For 16 crystals that contain gallium, the table gives the formation energy and volume per atom as calculated with PET-MAD-S 1.6+D3(BJ). The calculations were run in UPET. Unlike the other columns, the mean atomic mass needs no calculation, since it is fixed by the formula alone.

```json
[
  {"crystal": "GaN (rock salt)", "mean atomic mass (u)": 42, "formation energy (eV/atom)": -0.287, "volume per atom (Å³)": 9.3},
  {"crystal": "Ga5InN6 (R3)", "mean atomic mass (u)": 46, "formation energy (eV/atom)": -0.608, "volume per atom (Å³)": 11.9},
  {"crystal": "YAl6GaIn4N12 (P1)", "mean atomic mass (u)": 39, "formation energy (eV/atom)": -1.029, "volume per atom (Å³)": 12.5},
  {"crystal": "ZrHfGa2P4F2 (Imm2)", "mean atomic mass (u)": 57, "formation energy (eV/atom)": -1.137, "volume per atom (Å³)": 18.7},
  {"crystal": "GaInS3 (R32)", "mean atomic mass (u)": 56, "formation energy (eV/atom)": -0.766, "volume per atom (Å³)": 19.9},
  {"crystal": "BaGaGeH (P3m1)", "mean atomic mass (u)": 70, "formation energy (eV/atom)": -0.638, "volume per atom (Å³)": 20.9},
  {"crystal": "TaGaAs2Br2 (Pm)", "mean atomic mass (u)": 93, "formation energy (eV/atom)": -0.497, "volume per atom (Å³)": 23.4},
  {"crystal": "Al2Ga8Sb6AsP3 (P1)", "mean atomic mass (u)": 76, "formation energy (eV/atom)": -0.303, "volume per atom (Å³)": 25.1},
  {"crystal": "GaInSeS (P3m1)", "mean atomic mass (u)": 74, "formation energy (eV/atom)": -0.701, "volume per atom (Å³)": 25.3},
  {"crystal": "Ga3TeSe2 (Cm)", "mean atomic mass (u)": 82, "formation energy (eV/atom)": -0.591, "volume per atom (Å³)": 26.4},
  {"crystal": "Ga2In2TeSeS2 (P31m)", "mean atomic mass (u)": 80, "formation energy (eV/atom)": -0.606, "volume per atom (Å³)": 26.8},
  {"crystal": "AlGa2Sb3 (Cm)", "mean atomic mass (u)": 89, "formation energy (eV/atom)": -0.215, "volume per atom (Å³)": 28.6},
  {"crystal": "Al5GaSb6 (Pm)", "mean atomic mass (u)": 78, "formation energy (eV/atom)": -0.221, "volume per atom (Å³)": 29.0},
  {"crystal": "AlGa3In3Sb7 (R3m)", "mean atomic mass (u)": 102, "formation energy (eV/atom)": -0.190, "volume per atom (Å³)": 31.1},
  {"crystal": "GaInSb2 (Cm)", "mean atomic mass (u)": 107, "formation energy (eV/atom)": -0.178, "volume per atom (Å³)": 31.4},
  {"crystal": "GaInHgTe4 (Aem2)", "mean atomic mass (u)": 128, "formation energy (eV/atom)": -0.376, "volume per atom (Å³)": 33.2}
]
```

As a general tendency, the volume per atom and the mean atomic mass rise together: crystals whose volume per atom is larger usually have a higher mean atomic mass. TaGaAs2Br2 and Al5GaSb6 are one counterexample. The volume per atom of Al5GaSb6 (29.0 Å³) is larger than that of TaGaAs2Br2 (23.4 Å³), but the mean atomic mass of Al5GaSb6 (78 u) is lower than that of TaGaAs2Br2 (93 u). Of the crystals in the table, GaInHgTe4 has the largest volume per atom, at 33.2 Å³, and GaN has the smallest, at 9.3 Å³. The 3 crystals that contain nitrogen have a mean volume per atom of 11.2 Å³, against 26.1 Å³ for the rest.